Below, the table shows the outward shift of the neighbours, defect formation energy and maximum shift of a host atom of 12 point defects in crystals that contain molybdenum, as we calculate them with PBEsol in GPAW.

| crystal | crystal structure | defect | mean outward shift of neighbours (Å) | defect formation energy (eV) | max. shift of a host atom (Å) |
|---|---|---|---|---|---|
| WMoO6 | P4mm | O vacancy (next to 1 Mo), cell of 31 atoms | 0.47 | 2.9 | 0.472 |
| Ba2ZnMoO6 | Fm-3m | Mo vacancy, cell of 39 atoms | 0.26 | 15.6 | 0.263 |
| CrMoC2 | P6_3/mmc | Mo-on-Cr antisite, cell of 32 atoms | 0.06 | 0.0 | 0.059 |
| MoSi2 | P6_222 | Mo-on-Si antisite, cell of 27 atoms | 0.02 | 2.2 | 0.076 |
| Al5CuWMo | P4/mmm | Al-on-Cu antisite, cell of 32 atoms | 0.02 | -0.4 | 0.069 |
| MoSeS | – | Se-on-S antisite, sheet, cell of 36 atoms | 0.01 | 0.4 | 0.046 |
| TaWMoSi6 | Fmm2 | Si vacancy (next to 1 Mo, 5 Si, 3 Ta and 1 W), cell of 26 atoms | 0.00 | 3.2 | 0.074 |
| Mo3Se2S4 | – | S-on-Se antisite (site 2 of 2), sheet, cell of 27 atoms | -0.01 | -0.4 | 0.039 |
| RhMo | R-3m | Rh-on-Mo antisite, −1% biaxial strain in the (0001) plane, cell of 32 atoms | -0.01 | -0.4 | 0.026 |
| W2MoSi5Ge | Cm | Si vacancy (next to 3 Ge, 1 Mo, 2 Si and 4 W), cell of 26 atoms | -0.02 | 2.6 | 0.196 |
| W2MoSi6 | C222 | Mo vacancy, cell of 35 atoms | -0.07 | 2.8 | 0.118 |
| YMo4N5 | P4/mmm | N vacancy (4-fold site), cell of 29 atoms | -0.13 | 2.8 | 0.256 |

The defect formation energy and the maximum shift of a host atom mostly rise together: a higher defect formation energy usually comes with a larger maximum shift of a host atom. Compared with the Si vacancy in W2MoSi5Ge, the Si vacancy in TaWMoSi6 goes against the trend. It has a higher defect formation energy, 3.2 eV instead of 2.6 eV, and still its maximum shift of a host atom of 0.074 Å is smaller than the 0.196 Å of the Si vacancy in W2MoSi5Ge.

All defects here are neutral. Their energies refer to atoms exchanged with the pure elements.